Band gap, electron affinity and ionisation energy in a set of sheets that contain magnesium

The table below lists the band gap, electron affinity and ionisation energy of 7 sheets that contain magnesium, all of which were calculated with r2SCAN+D3(BJ) in VASP. The crystal structures used here had already been relaxed with PBE+D3(BJ) before these calculations were carried out.

```
crystal,form,band gap (eV),electron affinity (eV),ionisation energy (eV)
MgZnH4O4,single layer,3.2,0.9,4.13
MgCl2,2 layers,6.8,1.8,8.58
MgBr2,single layer,5.7,2.0,7.72
MgI2,single layer,4.2,2.4,6.67
Mg2ZnCl6,single layer,5.8,2.6,8.45
Mg2SnBr6,single layer,3.2,3.4,6.54
MgSn2O3,2 layers,1.3,3.8,5.10
```

The two ends of the range of ionisation energy are MgCl2, with the highest ionisation energy of 8.58 eV, and MgZnH4O4, with the lowest ionisation energy of 4.13 eV. In most cases, the crystals with a higher ionisation energy are also the ones whose band gap is larger, so the two properties tend to rise together. When MgSn2O3 and MgZnH4O4 are compared, the tendency is reversed: MgSn2O3 has the higher ionisation energy, 5.10 eV against 4.13 eV, yet its band gap is smaller, 1.3 eV against 3.2 eV.